Calculated substitution energy and maximum atomic spin moment of bismuth-doped crystals that contain oxygen

For 6 bismuth-doped crystals that contain oxygen, the substitution energy and maximum atomic spin moment were computed with PBE, using GPAW. The results are given in the table.

| crystal | crystal structure | defect | substitution energy (eV) | max. spin moment of an atom (μB) |
|---|---|---|---|---|
| ZrHfO4 | P-4m2 | Bi-doped, cell of 24 atoms | 8.087 | 0.15 |
| ZrHfGe2O8 | I-4 | Bi-doped, cell of 24 atoms | 3.393 | 0.17 |
| Ba2SrTi3O9 | P3m1 | Bi-doped, cell of 30 atoms | 7.499 | 0.17 |
| MgHfAl2O6 | Imm2 | Bi-doped, cell of 40 atoms | 5.792 | 0.22 |
| GePbB2O6 | R-3 | Bi-doped, cell of 40 atoms | 2.358 | 0.29 |
| Ni2SiO4 | spinel | Bi-doped, cell of 28 atoms | 1.501 | 1.60 |

The substitution energy and the maximum atomic spin moment tend to move in opposite directions here: a higher substitution energy usually comes with a smaller maximum atomic spin moment. Compare Bi-doped MgHfAl2O6 with Bi-doped ZrHfGe2O8. Although Bi-doped MgHfAl2O6 has the higher substitution energy (5.792 eV versus 3.393 eV), its maximum atomic spin moment of 0.22 μB is larger than the 0.17 μB of Bi-doped ZrHfGe2O8. Bi-doped Ni2SiO4 has the largest maximum atomic spin moment in the table (1.60 μB), and Bi-doped ZrHfO4 the smallest (0.15 μB).